The table below collects the band gaps for 12 crystals that contain iodine, computed with r2SCAN+rVV10 in VASP 6.6.1. Keep in mind that the mean atomic mass is not an output of the calculations, because the formula fixes it.

```
crystal             mean atomic mass (u)  band gap (eV)
BiTeI (P3m1)                         154            1.5
LaAsI6 (R3)                          122            2.7
LaI3 (R-3)                           130            3.2
CoI2 (CdI2 type)                     104            0.0
AlPd3Bi2I2 (I-4m2)                   127            0.0
SbTeI (P3m1)                         125            1.0
PTeI (P3m1)                           95            0.9
AsTeI (P3m1)                         110            1.2
Mg2IBr3 (P3m1)                        69            3.7
PbIF (P4/nmm)                        118            2.1
SbSI (Pnma)                           94            1.9
H2C9S2I2N2 (P-1)                      27            1.5
```

As for band gap and mean atomic mass, I can't see a clear link between them in these numbers. For PTeI 0.9 eV, AsTeI 1.2 eV, SbTeI 1.0 eV, BiTeI 1.5 eV, where one element steps down a group, the band gap does not rise or fall consistently from one crystal to the next.